## Calculated bulk modulus, shear modulus and volume per atom of crystals of two elements

This table covers 20 crystals of two elements. The columns give bulk modulus, shear modulus and volume per atom, calculated with PBEsol in VASP.

| crystal | bulk modulus (GPa) | shear modulus (GPa) | volume per atom (Å³) |
|---|---|---|---|
| CoRh (Cmcm) | 233 | 103.3 | 12.17 |
| TlCl (CsCl type) | 30 | 11.9 | 26.73 |
| InAu2 (I4/mmm) | 115 | 19.0 | 18.71 |
| NiIr (P4/mmm) | 309 | 145.5 | 12.29 |
| CaBr2 (fluorite) | 36 | 10.6 | 29.16 |
| LiAg3 (Cu3Au type) | 86 | 30.2 | 15.92 |
| CdPt3 (Cu3Au type) | 225 | 63.6 | 15.77 |
| TaC (WC type) | 311 | 146.6 | 11.34 |
| LaP (NiAs type) | 72 | 36.5 | 27.48 |
| BeAu (R-3m) | 154 | 30.1 | 13.19 |
| NiP2 (Pa-3) | 165 | 103.1 | 13.11 |
| Ba2Si (Pnma) | 26 | 13.2 | 36.91 |
| NbV (P4/mmm) | 186 | 25.6 | 15.27 |
| OsS2 (Pa-3) | 221 | 148.6 | 14.70 |
| GeSn (rock salt) | 66 | 20.4 | 23.19 |
| Si5C (Imm2) | 116 | 74.4 | 16.21 |
| SiSn (P-3m1) | 56 | 19.2 | 26.46 |
| NbP2 (I4/mmm) | 182 | 118.7 | 13.96 |
| SrPt2 (cubic Laves) | 137 | 59.4 | 19.44 |
| CoRh2 (fluorite) | 183 | 33.6 | 14.46 |

Where the volume per atom is larger, the bulk modulus is mostly lower. Compare CdPt3 and BeAu. For CdPt3, the volume per atom is 15.77 Å³, for BeAu it is 13.19 Å³. So the volume per atom of CdPt3 is larger. But the bulk modulus of CdPt3, 225 GPa, is higher than that of BeAu, 154 GPa. The bulk modulus is highest for TaC (311 GPa) and lowest for Ba2Si (26 GPa).